Results for the densities of states near the Fermi level of crystals that contain molybdenum

Using Quantum ESPRESSO and BLYP, we determined the densities of states near the Fermi level of 8 crystals that contain molybdenum. The table summarizes these results. All calculations used structures previously relaxed with r2SCAN. Values of the mean atomic mass were taken from the formula of each crystal rather than from the calculations. The calculations did not show that all of the crystals can be prepared. Some of them exist only on paper.

```json
[
  {"crystal": "WMoO6", "structure": "P4/mmm", "DOS within 0.2 eV of the Fermi level (states/eV per atom)": 0.152, "mean atomic mass (u)": 47.0},
  {"crystal": "TiIr3Ru3Mo", "structure": "P4mm", "DOS within 0.2 eV of the Fermi level (states/eV per atom)": 0.849, "mean atomic mass (u)": 128.0},
  {"crystal": "TiMo3N2", "structure": "Imm2", "DOS within 0.2 eV of the Fermi level (states/eV per atom)": 0.386, "mean atomic mass (u)": 60.6},
  {"crystal": "MoSiGe", "structure": "Fdd2", "DOS within 0.2 eV of the Fermi level (states/eV per atom)": 0.294, "mean atomic mass (u)": 65.6},
  {"crystal": "TiNi3Ru3Mo", "structure": "P4mm", "DOS within 0.2 eV of the Fermi level (states/eV per atom)": 0.785, "mean atomic mass (u)": 77.9},
  {"crystal": "TiCo3Ru3Mo", "structure": "P4mm", "DOS within 0.2 eV of the Fermi level (states/eV per atom)": 1.154, "mean atomic mass (u)": 78.0},
  {"crystal": "ReMoO6", "structure": "P4/mmm", "DOS within 0.2 eV of the Fermi level (states/eV per atom)": 0.164, "mean atomic mass (u)": 47.3},
  {"crystal": "WMo3", "structure": "P2/m", "DOS within 0.2 eV of the Fermi level (states/eV per atom)": 0.625, "mean atomic mass (u)": 117.9}
]
```

The calculations placed TiCo3Ru3Mo at the top of the range in density of states near the Fermi level, with 1.154 states/eV per atom, and WMoO6 at the bottom, with 0.152 states/eV per atom. Crystals with a higher density of states near the Fermi level mostly showed a higher mean atomic mass as well. One deviation concerned TiMo3N2 and MoSiGe. Although TiMo3N2 had the higher density of states near the Fermi level, with 0.386 states/eV per atom against 0.294 states/eV per atom, its mean atomic mass (60.6 u) was lower than that of MoSiGe (65.6 u). The mean density of states near the Fermi level was 0.929 states/eV per atom among the 3 crystals that contain ruthenium and 0.324 states/eV per atom among the others.